Calculated formation energy and density for crystals of space group P4/mmm

Here you will find calculated values of the formation energy and density for 13 crystals of space group P4/mmm. The calculations were done with PBE in VASP 6.6.1.

```
crystal,formation energy (eV/atom),density (g/cm³)
PdIrSi2,-0.257,10.58
Mn2InAu,0.062,10.13
Lu2Ga8Pd,-0.473,8.22
In2CN,0.908,7.83
GaInTe2,-0.241,6.36
NbAlSn2O6,-2.074,6.12
PdRuSi4,-0.274,5.63
CoNi3Si8,-0.405,4.83
KScNb2O6,-2.489,4.74
BaCa2PbSe,-0.892,4.34
SrCaAl2O6,-2.624,4.22
Sr2AsH,-0.852,3.90
Mg2ScNbO6,-2.432,3.68
```

The highest density in the table belongs to PdIrSi2, at 10.58 g/cm³. The lowest belongs to Mg2ScNbO6, at 3.68 g/cm³. The density and the formation energy tend to go together in this table: a higher density usually comes with a higher formation energy. Not every pair follows the trend. PdIrSi2, whose density is higher than that of In2CN (10.58 g/cm³ versus 7.83 g/cm³), has a formation energy of -0.257 eV/atom, which is lower than the 0.908 eV/atom found for In2CN. The density hardly separates CoNi3Si8 (4.83 g/cm³) from KScNb2O6 (4.74 g/cm³), whereas the formation energy does: -0.405 eV/atom for CoNi3Si8 and -2.489 eV/atom for KScNb2O6.